For 10 carbon vacancies I calculated the defect formation energy, outward shift of the neighbours and maximum shift of a host atom with PET-MAD-S 1.6, using UPET. The results are in the table.

<table>
<tr><th>crystal</th><th>crystal structure</th><th>defect</th><th>defect formation energy (eV)</th><th>mean outward shift of neighbours (Å)</th><th>max. shift of a host atom (Å)</th></tr>
<tr><td>Ga4C</td><td>R-3m</td><td>C vacancy (4-fold site), cell of 29 atoms</td><td>1.979</td><td>1.285</td><td>1.487</td></tr>
<tr><td>Si6SnC</td><td>R3m</td><td>C vacancy, cell of 31 atoms</td><td>-0.118</td><td>0.419</td><td>1.656</td></tr>
<tr><td>HfTi2CN2</td><td>P-3m1</td><td>C vacancy, cell of 23 atoms</td><td>1.816</td><td>0.093</td><td>0.094</td></tr>
<tr><td>Ti2CN</td><td>Pmmn</td><td>C vacancy, cell of 31 atoms</td><td>1.235</td><td>0.092</td><td>0.105</td></tr>
<tr><td>Si4GeC3</td><td>P-43m</td><td>C vacancy, cell of 31 atoms</td><td>-0.121</td><td>0.045</td><td>0.384</td></tr>
<tr><td>Ta3NbC4</td><td>Pmmm</td><td>C vacancy (site 1 of 3), cell of 31 atoms</td><td>0.587</td><td>0.042</td><td>0.045</td></tr>
<tr><td>Hf4CN2</td><td>I4/mmm</td><td>C vacancy, cell of 34 atoms</td><td>2.562</td><td>0.030</td><td>0.043</td></tr>
<tr><td>LiC6</td><td>P6/mmm</td><td>C vacancy, −3% biaxial strain in the (0001) plane, cell of 41 atoms</td><td>4.688</td><td>0.017</td><td>1.245</td></tr>
<tr><td>TaAl2C2</td><td>P6_3/mmc</td><td>C vacancy, cell of 39 atoms</td><td>0.518</td><td>-0.002</td><td>0.057</td></tr>
<tr><td>Si5C3</td><td>P3m1</td><td>C vacancy (site 2 of 3), cell of 31 atoms</td><td>0.414</td><td>-0.268</td><td>1.175</td></tr>
</table>

The defect formation energy and the maximum shift of a host atom do not appear to be related in any clear way here. Averaged over the 3 crystals that contain silicon, the defect formation energy is 0.058 eV. For the rest it is 1.912 eV.